For 8 crystals that contain selenium, the minimum direct gap and formation energy shown below come from calculations with PBE, run in VASP. Mean atomic mass comes straight from the formula rather than from the calculations.

| crystal | mean atomic mass (u) | minimum direct gap (eV) | formation energy (eV/atom) |
|---|---|---|---|
| Mg2PbSeS2 (P3m1) | 66.48 | 1.7 | -0.97 |
| Cd7Se5S2 (R3m) | 88.99 | 0.5 | -0.62 |
| Ga4Tl4TeSe6S (Amm2) | 108.12 | 0.6 | -0.54 |
| BeCd2TeSe2 (P3m1) | 86.56 | 0.9 | -0.53 |
| Sc2GeSe4 (I-4m2) | 68.35 | 0.7 | -1.19 |
| Sn2Pb2Te2SeS (Pm) | 127.26 | 0.3 | -0.40 |
| Sn4PbTe4Se (I4mm) | 127.14 | 0.2 | -0.32 |
| Zn3Cd2TeSe4 (Imm2) | 86.44 | 0.5 | -0.61 |

Looking at minimum direct gap alone, Mg2PbSeS2 leads with 1.7 eV, and Sn4PbTe4Se trails with 0.2 eV. As a rule, the minimum direct gap falls as the mean atomic mass rises in this table. Not every pair fits. With a mean atomic mass of 108.12 u, Ga4Tl4TeSe6S is ahead of Zn3Cd2TeSe4 at 86.44 u, but its minimum direct gap of 0.6 eV is larger than the 0.5 eV of Zn3Cd2TeSe4. Split the table in two. The 5 crystals that contain tellurium average 0.5 eV in minimum direct gap, the remainder 1.0 eV.

Whether all of these crystals can be made is a question such calculations do not answer, and a few exist only on paper.